Point defects in crystals that contain caesium: change in volume per atom and distance to the site's neighbours

For 13 point defects in crystals that contain caesium, we calculated the change in volume per atom and distance to the site's neighbours. The calculations used PBE and were carried out in Quantum ESPRESSO.

```
crystal	crystal structure	defect	change in volume (%)	mean distance to neighbours (Å)
CsAlH4	Pnma	Co-doped, cell of 24 atoms	-16.331	1.5446
CsBe2BO3F2	R32	Ge-doped, cell of 36 atoms	2.818	1.7816
Cs2SrV4O12	P4/mmm	4.17% F	0.634	1.9626
CsAgF3	I4/mcm	16.7% O	0.474	2.0117
Cs2BiSbO4	C2	6.25% N	1.065	2.0140
Cs3Y3N2	P-62m	C-doped, cell of 24 atoms	0.806	2.3160
Cs2NaInF6	Fm-3m	Li-doped, cell of 40 atoms	-0.171	2.4601
CsLaNF	R3m	C-doped, cell of 28 atoms	1.107	2.5296
CsPbI3	I4/mcm	8.33% S	-4.549	2.6411
CsLaZnTe3	Cmcm	25% Al	1.104	2.7028
CsK3Hg4Sb4	P2/m	12.5% In	0.600	2.8451
CsCl	CsCl type	6.25% Ba	-1.491	3.4172
Cs	hcp	Ba-doped, cell of 36 atoms	-2.090	5.3391
```

Knowing the change in volume per atom of a crystal here says little about its distance to the site's neighbours. At the top of the change in volume per atom scale sits Ge-doped CsBe2BO3F2, with 2.818 %. At the bottom sits Co-doped CsAlH4, with −16.331 %.